We calculated the formation energy, density and mean nearest-neighbour distance of 11 crystals of space group P4mm. The method was PBEsol, and the program was VASP 6.6.1.

| crystal | formation energy (eV/atom) | density (g/cm³) | mean nearest-neighbour distance (Å) |
|---|---|---|---|
| AlCoNiRe | −0.2931 | 11.563 | 2.488 |
| MnNi9PdPt | −0.0351 | 10.784 | 2.499 |
| Ga4NiCu4Pd | −0.1608 | 8.937 | 2.545 |
| TiNb5CN5 | −1.2433 | 7.902 | 2.156 |
| TiVMnFe | −0.3634 | 7.312 | 2.470 |
| RuSbO3 | −0.8540 | 7.261 | 2.028 |
| TiNbCr2C2 | −0.5216 | 6.769 | 1.996 |
| W3MoO12 | −2.1543 | 6.252 | 1.826 |
| CaZrTiPbO6 | −2.8740 | 6.146 | 2.050 |
| FeSbO3 | −1.2031 | 5.869 | 1.956 |
| TaSbP2O10 | −1.5693 | 4.104 | 1.746 |

Ga4NiCu4Pd has the largest mean nearest-neighbour distance in the table, 2.545 Å. TaSbP2O10 has the smallest, 1.746 Å. The density and the mean nearest-neighbour distance tend to rise together. A higher density usually comes with a larger mean nearest-neighbour distance. Ga4NiCu4Pd and AlCoNiRe are a counterexample. With 11.563 g/cm³ against 8.937 g/cm³, AlCoNiRe has the higher density. But its mean nearest-neighbour distance is smaller: 2.488 Å, against 2.545 Å for Ga4NiCu4Pd.